# Calculated maximum gap near the Fermi level and maximum atomic spin moment for point defects in crystals that contain indium

The table below lists 7 point defects in crystals that contain indium with their maximum gap near the Fermi level and maximum atomic spin moment, all calculated with PBE in GPAW.

\begin{tabular}{lrrrr}
\hline
crystal & crystal structure & defect & max. gap near the Fermi level (eV) & max. spin moment of an atom (μB) \\
\hline
InHO2 & Pmn2\_1 & Zn-doped, cell of 32 atoms & 1.8 & 0.106 \\
InBiSe3 & – & In vacancy, sheet, cell of 19 atoms & 0.9 & 0.168 \\
In2SeS & – & 11.1\% Sb, sheet & 1.1 & 0.196 \\
In2CdSe4 & P-42m & Cd vacancy, cell of 27 atoms & 0.4 & 0.207 \\
InBF4 & Pnma & O-doped, cell of 24 atoms & 2.8 & 0.277 \\
LiInS2 & I-42d & 6.25\% Sb & 0.7 & 0.285 \\
AlInCdO4 & Imma & Cd vacancy, cell of 27 atoms & 1.1 & 0.309 \\
\hline
\end{tabular}

Among these crystals, the Cd vacancy in AlInCdO4 has the largest maximum atomic spin moment, at 0.309 μB, and Zn-doped InHO2 the smallest maximum atomic spin moment, at 0.106 μB. Knowing the maximum gap near the Fermi level of a crystal here tells us little about its maximum atomic spin moment.